Data for crystals that contain antimony: estimated Vickers hardness, bulk modulus and density

I used UPET with PET-OMAD-S to calculate the estimated Vickers hardness, bulk modulus and density of 10 crystals that contain antimony. The table collects the results.

```
crystal        structure  estimated Vickers hardness (GPa)  bulk modulus (GPa)  density (g/cm³)
GaIn4Sb5            Imm2                                 3                41.3             5.67
Al2Ga3In5Sb10         Pm                                 3                44.1             5.40
Al3GaSb4           P-43m                                 4                47.1             4.57
AlIn4Sb2As3          R3m                                 4                49.6             5.35
In5SbAs4            Imm2                                 4                49.8             5.62
Ga7Sb3As4             R3                                 5                55.5             5.46
Ga4SbAs2P            R3m                                 5                61.9             5.16
Ga7Sb3P4              R3                                 6                64.3             4.99
Ga4SbAsP2             Pm                                 6                66.2             4.93
B4Sb2AsP              Cm                                14               122.4             5.45
```

Where the estimated Vickers hardness is higher, the bulk modulus tends to be higher too. Separating out the 4 crystals that contain phosphorus gives a mean bulk modulus of 78.7 GPa for them and 47.9 GPa for the rest. In this table the highest bulk modulus belongs to B4Sb2AsP, with 122.4 GPa, and the lowest bulk modulus to GaIn4Sb5, with 41.3 GPa.